## Point defects in crystals that contain bromine: distance to the site's neighbours and maximum gap near the Fermi level

The following table presents calculated values of the distance to the site's neighbours and maximum gap near the Fermi level for 7 point defects in crystals that contain bromine. The calculations were performed in Quantum ESPRESSO 7.5 with PBE+D3(BJ).

```
crystal	crystal structure	defect	mean distance to neighbours (Å)	max. gap near the Fermi level (eV)
HgIBr	P-4m2	12.5% Te	2.72	0.4
MgCdI2Br2	Pmm2	25% Te	2.78	1.7
MgBr2	CdI2 type	11.1% In, −0.5% biaxial strain in the (0001) plane	2.85	2.1
AuBr	I4_1/amd	25% Cd	2.85	0.2
BiSBr	Pnma	12.5% Pb	2.91	1.8
Ca2H2BrCl	P4mm	Se-doped, cell of 24 atoms	2.91	2.6
SbBr3	C2/m	I-doped, cell of 32 atoms	3.00	2.2
```

As a general tendency, rather than a rule, the crystals with a larger maximum gap near the Fermi level are also those with a larger distance to the site's neighbours. MgCdI2Br2 with 25% Te departs from this tendency: its maximum gap near the Fermi level is larger than that of AuBr with 25% Cd (1.7 eV against 0.2 eV), yet its distance to the site's neighbours is smaller (2.78 Å against 2.85 Å). The maximum gap near the Fermi level ranges from 0.2 eV for AuBr with 25% Cd to 2.6 eV for Se-doped Ca2H2BrCl.